For 9 crystals that contain copper, we calculated the density of states near the Fermi level and formation energy with PBE+D3(BJ), using VASP 6.6.1, and gathered the results in the table. One property here is not a result of the calculations at all: the mean atomic mass follows from the formula alone.

```
crystal,structure,DOS within 0.2 eV of the Fermi level (states/eV per atom),mean atomic mass (u),formation energy (eV/atom)
CuSO4,F-43m,0.954,27,-0.91
Mg2CuHgO4,R3m,0.227,47,-1.52
CdCuO2,P2_1/m,0.194,52,-0.74
Cu2SnP2Cl2,Fmm2,0.332,54,-0.19
GaCuSeS,P-6m2,0.173,61,-0.29
CuSe,P4/nmm,0.680,71,-0.03
AlCuAsI,R3m,0.358,73,-0.02
Cu4Te3Se,P4mm,0.545,89,-0.02
CuBiSe2,Pmmn,0.207,108,-0.20
```

The 3 crystals that contain oxygen have a mean formation energy of −1.06 eV/atom, compared with −0.12 eV/atom for the rest. Here formation energy and mean atomic mass go hand in hand. Where the formation energy is higher, the mean atomic mass is usually higher too. Compare CuSe with CuBiSe2. CuSe has a higher formation energy, −0.03 eV/atom against −0.20 eV/atom, and still its mean atomic mass, at 71 u, is lower than that of CuBiSe2, at 108 u. One caution applies here. Whether every one of these crystals can be made is not something such calculations reveal, and some are known only on paper.